### Maximum gap near the Fermi level and maximum atomic spin moment of point defects in crystals that contain fluorine

Calculation setup: PBEsol, code Quantum ESPRESSO 7.5. The table gives maximum gap near the Fermi level and maximum atomic spin moment for 13 point defects in crystals that contain fluorine.

\begin{tabular}{lrrrr}
\hline
crystal & crystal structure & defect & max. gap near the Fermi level (eV) & max. spin moment of an atom (μB) \\
\hline
MnNiF4 & Cmmm & Ni vacancy, cell of 23 atoms & 0.446 & 3.572 \\
Li2MnF5 & C2/c & Pt-doped, cell of 32 atoms & 0.959 & 3.139 \\
Mg3FeF8 & Cmmm & F vacancy (site 2 of 3), cell of 23 atoms & 1.545 & 3.037 \\
Li2MnF6 & P4\_2/mnm & Li vacancy, cell of 35 atoms & 1.914 & 2.272 \\
NaPF6 & R-3 & P vacancy, cell of 31 atoms & 5.556 & 0.785 \\
MgF2 & P4\_2/mnm & O-doped, −1\% biaxial strain in the (001) plane, cell of 24 atoms & 4.889 & 0.771 \\
Mg3Br4F2 & I4/mmm & S-doped, cell of 36 atoms & 2.410 & 0.507 \\
SrCdF4 & R-3m & Ag-doped, cell of 24 atoms & 2.351 & 0.506 \\
Cs2PdF6 & Fm-3m & Ag-doped, cell of 36 atoms & 1.238 & 0.399 \\
KBe2BO3F2 & R32 & Zn-doped, cell of 36 atoms & 5.179 & 0.233 \\
Mg3ZnF8 & C2/m & 8.33\% Na & 5.786 & 0.116 \\
NaF & rock salt & Pb-doped, cell of 32 atoms & 4.862 & 0.115 \\
CaF2 & fluorite & F vacancy, cell of 23 atoms & 5.423 & 0.030 \\
\hline
\end{tabular}

As maximum gap near the Fermi level goes up, maximum atomic spin moment mostly goes down: entries with a larger maximum gap near the Fermi level usually show a smaller maximum atomic spin moment. The tendency breaks for the P vacancy in NaPF6 and Ag-doped Cs2PdF6. Although the maximum gap near the Fermi level of the P vacancy in NaPF6 (5.556 eV) is larger than that of Ag-doped Cs2PdF6 (1.238 eV), the maximum atomic spin moment of the P vacancy in NaPF6 (0.785 μB) is larger than that of Ag-doped Cs2PdF6 (0.399 μB). O-doped MgF2 and Ag-doped SrCdF4 are another exception: O-doped MgF2 has the larger maximum gap near the Fermi level (4.889 eV against 2.351 eV), yet its maximum atomic spin moment is larger (0.771 μB against 0.506 μB).